**Crystals of space group Pm-3m that contain hydrogen: lattice parameters a**

Below are calculated values of the lattice parameters a for 6 crystals of space group Pm-3m that contain hydrogen. The method throughout was PBE+D3(BJ), run in VASP. The column of mean atomic mass comes from the chemical formula, not from the calculations.

| crystal | a (Å) | mean atomic mass (u) |
|---|---|---|
| Li3TeH | 4.0693 | 29.9 |
| Na3HSe | 4.4370 | 29.8 |
| HCl4 | 4.3867 | 28.6 |
| Na3TeH | 4.6437 | 39.5 |
| Li3HSe | 3.8272 | 20.2 |
| Li3HS | 3.6835 | 10.8 |

Mean atomic mass and lattice parameter a broadly go together here: a higher mean atomic mass usually comes with a larger lattice parameter a. Compare Li3TeH and Na3HSe. Although Li3TeH has the higher mean atomic mass (29.9 u, with 29.8 u for Na3HSe), its lattice parameter a is smaller, at 4.0693 Å against 4.4370 Å.

The 3 crystals that contain lithium have a mean lattice parameter a of 3.8600 Å, against 4.4891 Å for the others. Lattice parameter a runs from 3.6835 Å for Li3HS up to 4.6437 Å for Na3TeH.